The table lists the band gap, electron affinity and ionisation energy of 8 single layers. All values were calculated with LAK in VASP 6.6.1. All geometries had been optimized with PBE before this work.

| crystal | band gap (eV) | electron affinity (eV) | ionisation energy (eV) |
|---|---|---|---|
| Zr2Se3S | 1.02 | 5.1 | 6.15 |
| Sc4Se3O3 | 1.27 | 4.6 | 5.84 |
| InSe | 2.07 | 4.2 | 6.28 |
| InS | 2.38 | 4.3 | 6.73 |
| GaSe | 2.61 | 3.5 | 6.16 |
| AlSe | 2.65 | 3.5 | 6.18 |
| Al3BN4 | 3.29 | 2.3 | 5.55 |
| BN | 5.06 | 1.0 | 6.05 |

The largest band gap in the table belongs to BN (5.06 eV). The smallest band gap belongs to Zr2Se3S (1.02 eV). The band gap largely runs against the electron affinity. Crystals with a larger electron affinity mostly show a smaller band gap. Compare InS with InSe. The electron affinity of InS is larger, at 4.3 eV against 4.2 eV. But its band gap is larger, at 2.38 eV against 2.07 eV. The mean band gap is 1.92 eV among the 5 crystals that contain selenium and 3.58 eV among the remaining ones.